Computed minimum direct gaps of crystals that contain silver

Calculations with revPBE, performed in Quantum ESPRESSO, yield the minimum direct gaps of the 8 crystals that contain silver listed below. Structural relaxation preceded the calculations and was carried out with PBEsol. The mean atomic mass given in the table is not a result of the calculations but follows directly from the chemical formula.

| crystal | structure | minimum direct gap (eV) | mean atomic mass (u) |
|---|---|---|---|
| AgI | rock salt | 2.707 | 117 |
| AgBiO2 | C2/m | 1.995 | 87 |
| LiAg7O4 | C2/m | 0.569 | 69 |
| NbAgS3 | R3c | 0.486 | 59 |
| KAgCl2 | Cm | 2.260 | 54 |
| NaAgCl2 | R3m | 2.265 | 50 |
| KY2AgO4 | C2/m | 2.673 | 49 |
| AlGaAg6F12 | R-3m | 0.912 | 49 |

Within this table, the mean atomic mass and the minimum direct gap show no clear relation. Of all crystals listed, AgI has the largest minimum direct gap (2.707 eV) and NbAgS3 the smallest (0.486 eV).